**Crystals of the WC type: volume per atom and lattice parameter c**

The table below lists volume per atom and lattice parameter c for 14 crystals of the WC type, calculated with MS2 in GPAW 26.7.0.

```
crystal,volume per atom (Å³),c (Å)
BN,5.8,2.2144
BP,10.2,2.6034
TiN,9.8,2.7036
ScN,11.7,2.8173
NbN,10.7,2.8655
TaN,10.7,2.8800
WN,10.1,2.8927
VS,13.2,3.0893
GaP,17.4,3.1044
NbS,15.5,3.3202
TaS,15.2,3.3351
CuAg,14.3,4.3533
AgPd,15.6,4.6360
AgPt,15.6,4.7352
```

The largest volume per atom in the table belongs to GaP (17.4 Å³), the smallest to BN (5.8 Å³). Crystals with a larger lattice parameter c tend to have a larger volume per atom as well, though not in every case. For WN and ScN the order is different: WN has the larger lattice parameter c (2.8927 Å versus 2.8173 Å), while its volume per atom (10.1 Å³) is smaller than that of ScN (11.7 Å³). Down the group the volume per atom neither rises nor falls all the way: VS 13.2 Å³, NbS 15.5 Å³, TaS 15.2 Å³.